### Longitudinal speed of sound, volume per atom and effective electron mass across crystals that contain yttrium

For each of 8 crystals that contain yttrium, the table shows the longitudinal speed of sound, volume per atom and effective electron mass. These are calculated values (PBE, CP2K 2026.2).

```
crystal,structure,longitudinal speed of sound (km/s),volume per atom (Å³),electron mass (mₑ)
YGaN2,P3m1,5.783,15.2,0.127
LuYO3,P3m1,5.136,13.4,0.463
CaY2Se4,spinel,3.953,31.1,0.494
LuYF6,P2/m,5.063,14.7,0.538
LaYSi2O7,C2,6.593,14.0,0.558
KYC4,C2/m,5.011,18.3,0.746
LaYCl6,P-6,4.024,25.8,1.376
LiYTe2,R3m,2.402,37.4,2.382
```

- LaYSi2O7 has the highest longitudinal speed of sound in the table, at 6.593 km/s. LiYTe2 has the lowest longitudinal speed of sound, at 2.402 km/s.
- On the whole, the longitudinal speed of sound drops as the volume per atom rises, though not in every case.
- The tendency does not hold for YGaN2 and LuYO3. With 15.2 Å³, YGaN2 has a larger volume per atom than LuYO3 (13.4 Å³), while its longitudinal speed of sound, 5.783 km/s, is higher than that of LuYO3 (5.136 km/s).